## Debye temperature and Poisson's ratio for a set of crystals that contain tungsten

The following table gathers calculated Debye temperature and Poisson's ratio for 17 crystals that contain tungsten. The calculations were performed in UPET 0.3.1 at the PET-OMat-S level.

| crystal | structure | elastic Debye temperature (K) | Poisson's ratio |
|---|---|---|---|
| TaWMo2Si8 | Cmm2 | 605 | 0.19 |
| WMoSi2Ge2 | Cmmm | 523 | 0.20 |
| Cr4WMo3N8 | P-3m1 | 717 | 0.22 |
| VW2CN2 | Amm2 | 618 | 0.25 |
| WSBr | F-43m | 228 | 0.26 |
| WMo7N8 | C2/m | 690 | 0.26 |
| Co4W | I4/m | 443 | 0.28 |
| NbWC | P3m1 | 445 | 0.29 |
| Nb3Co6NiW3 | Cm | 418 | 0.30 |
| CrW3CN3 | Pm | 527 | 0.30 |
| TiIn6W | C2/m | 228 | 0.31 |
| W4Mo3N7 | P3m1 | 488 | 0.34 |
| CuIrW2 | Pmm2 | 317 | 0.34 |
| BeWO4 | F-43m | 353 | 0.34 |
| CaWO4 | I4_1/a | 247 | 0.39 |
| W6Si2Ge | P-62m | 265 | 0.39 |
| Cu2PtW | P4/mmm | 219 | 0.41 |

The Poisson's ratio ranges from 0.19 for TaWMo2Si8 to 0.41 for Cu2PtW. There is a general tendency for the Poisson's ratio to be lower in those crystals whose Debye temperature is higher. The tendency does not hold for W4Mo3N7 and WSBr. Although the Debye temperature of W4Mo3N7 is higher (488 K as against 228 K), its Poisson's ratio of 0.34 is higher than the 0.26 of WSBr. WMoSi2Ge2 and CrW3CN3 have almost the same Debye temperature (523 K and 527 K), but clearly different Poisson's ratios: 0.20 and 0.30. If one separates the 5 crystals that contain molybdenum from the others, the mean Poisson's ratio is 0.24 in the first group and 0.32 in the second.